### Table of work function and net spin moment per atom for films that contain aluminium

Listed below are 6 films that contain aluminium together with their work function and net spin moment per atom. All values were calculated with PBE using Quantum ESPRESSO 7.5.

```
crystal          crystal structure                    film  work function (eV)  net moment per atom (μB)
MnAlNiSi(110)                F-43m                   4.0 Å               4.593                     0.779
Ti4TaAl8(001)                    –  8 Å, Ti at the surface               3.684                     0.277
Mn2Al5(100)                 P4/mbm                   8.8 Å               4.098                     0.690
AlFe3(110)                   Fm-3m                   6.1 Å               4.720                     1.779
Al2CoCuRu2(100)               Cmmm                   4.1 Å               4.560                     0.496
AlCo(10-11)                   R-3m                   7.0 Å               4.394                     0.611
```

The work function of AlFe3(110), 4.720 eV, is the largest value in the table. At the other end, 3.684 eV is obtained for Ti4TaAl8(001). In general, the work function is larger where the net spin moment per atom is larger. Mn2Al5(100) and Al2CoCuRu2(100) go against this. Although the net spin moment per atom of Mn2Al5(100) (0.690 μB) is larger than that of Al2CoCuRu2(100) (0.496 μB), a smaller work function is obtained for Mn2Al5(100): 4.098 eV against 4.560 eV.